The table below lists the surface energy and density of states near the Fermi level of 18 films with (100) faces that contain iridium, all calculated with PBE in VASP 6.6.1.

| crystal | crystal structure | film | surface energy (J/m²) | DOS within 0.2 eV of the Fermi level (states/eV per atom) |
|---|---|---|---|---|
| RhIrO4(100) | Cmmm | 9.6 Å | 1.510 | 0.7 |
| Rh5Ir(100) | C2/m | 6.6 Å | 2.031 | 1.7 |
| IrMo(100) | Pmma | 13.4 Å | 2.474 | 0.8 |
| Ir2SiGe(100) | P2_1 | 14.5 Å | 0.971 | 0.3 |
| CoIrRu2(100) | I4/mmm | 7.4 Å | 2.854 | 1.6 |
| ZrTaIr2Si2(100) | Pmn2_1 | 7.8 Å | 2.604 | 0.7 |
| LaNiIrAs2(100) | P4/nmm | 6.5 Å | 1.013 | 0.7 |
| TiIrO4(100) | I-4m2 | 5.8 Å | 0.821 | 0.5 |
| LaIrSi3(100) | I4mm | 8.6 Å | 1.220 | 0.5 |
| IrO2(100) | P4_2/mnm | 11.4 Å | 1.904 | 0.8 |
| CoNiIrSi6(100) | I4mm | 5.8 Å | 1.421 | 0.4 |
| CoIrRu(100) | Imm2 | 6.7 Å | 2.764 | 1.4 |
| PtIr(100) | C2/m | 18.0 Å | 1.813 | 1.4 |
| HfIrSi2(100) | Pmn2_1 | 4.0 Å | 1.511 | 0.6 |
| IrWO4(100) | Cmmm | 9.9 Å | 1.684 | 0.6 |
| IrRu2(100) | Immm | 5.4 Å | 2.892 | 1.3 |
| YCoIrSi2(100) | I-4m2 | 4.0 Å | 1.995 | 0.8 |
| CoIrSiGe(100) | P2_1 | 13.9 Å | 1.540 | 0.7 |

There is a tendency, rather than a strict rule, for a higher density of states near the Fermi level to accompany a higher surface energy. One case running against this is PtIr(100), whose density of states near the Fermi level (1.4 states/eV per atom) exceeds that of ZrTaIr2Si2(100) (0.7 states/eV per atom) while its surface energy (1.813 J/m²) is lower than that of ZrTaIr2Si2(100) (2.604 J/m²). Compare also Rh5Ir(100) with IrRu2(100). Of the two, Rh5Ir(100) has the higher density of states near the Fermi level, 1.7 states/eV per atom as opposed to 1.3 states/eV per atom, and yet the lower surface energy, 2.031 J/m² as opposed to 2.892 J/m². The highest surface energy in the table belongs to IrRu2(100), at 2.892 J/m², and the lowest to TiIrO4(100), at 0.821 J/m². Averaged over the 3 crystals that contain ruthenium, the surface energy is 2.837 J/m². For the remaining crystals it is 1.634 J/m².